A table of electron affinity, band gap and surface energy for films that contain hafnium

For this table we took 6 films that contain hafnium and ran HSE06 calculations in the unnamed plane-wave code to get their electron affinity, band gap and surface energy.

\begin{tabular}{lrrrrr}
\hline
crystal & crystal structure & film & electron affinity (eV) & band gap (eV) & surface energy (J/m²) \\
\hline
HfGeO4(101) & I4\_1/a & 13.2 Å & 2.107 & 5.144 & 1.629 \\
HfO2(010) & Pnma & 8.2 Å & 2.740 & 5.455 & 1.357 \\
Hf2CN4(11-20) & P-3m1 & 5.3 Å & 2.890 & 2.543 & 1.410 \\
Ba2HfSe4(100) & I4/mmm & 12.8 Å & 3.467 & 1.408 & 0.390 \\
ScHfTaO6(100) & P4\_2nm & 7.2 Å & 3.659 & 5.057 & 1.256 \\
HfCu2Se3(110) & C2/m & 3.7 Å & 4.107 & 2.115 & 0.318 \\
\hline
\end{tabular}

There was a rough trend: a higher surface energy tended to come with a larger band gap. An exception we marked was HfGeO4(101). Its surface energy of 1.629 J/m² was higher than the 1.357 J/m² of HfO2(010), but its band gap of 5.144 eV came out smaller than the 5.455 eV of HfO2(010). When we split the table, the 3 crystals that contain oxygen averaged a band gap of 5.219 eV and the rest one of 2.022 eV.